### Mean nearest-neighbour distance, ionisation energy and electron affinity of sheets that contain tin

Calculations with rev-vdW-DF2 in VASP gave the mean nearest-neighbour distance, ionisation energy and electron affinity of 11 sheets that contain tin shown in the table.

```
crystal               form  mean nearest-neighbour distance (Å)  ionisation energy (eV)  electron affinity (eV)
SnF4              3 layers                               1.9692                    10.9                   7.582
MgSn2O3       single layer                               2.1147                     5.0                   2.891
MgSnP2S6          2 layers                               2.1933                     5.9                   4.090
Hf4TiSnS12        2 layers                               2.5017                     6.5                   6.080
HfSnS4        single layer                               2.5552                     6.7                   6.446
Sn2SeS3       single layer                               2.6136                     6.3                   5.511
ZrTi2Sn2Se10      2 layers                               2.6197                     5.7                   5.679
GeSn2Se6          2 layers                               2.6599                     6.0                   5.773
HfSn2Se5S     single layer                               2.6606                     6.1                   5.773
Sn2SeS            2 layers                               2.6781                     4.6                   3.817
SnSe2             2 layers                               2.7414                     6.1                   5.564
```

The largest value of ionisation energy belongs to SnF4 (10.9 eV), the smallest to Sn2SeS (4.6 eV). Crystals with a higher ionisation energy tend to have a larger electron affinity. Sn2SeS3 departs from the tendency relative to GeSn2Se6: ionisation energy 6.3 eV against 6.0 eV, electron affinity 5.511 eV against 5.773 eV. Its electron affinity is thus smaller although its ionisation energy is higher.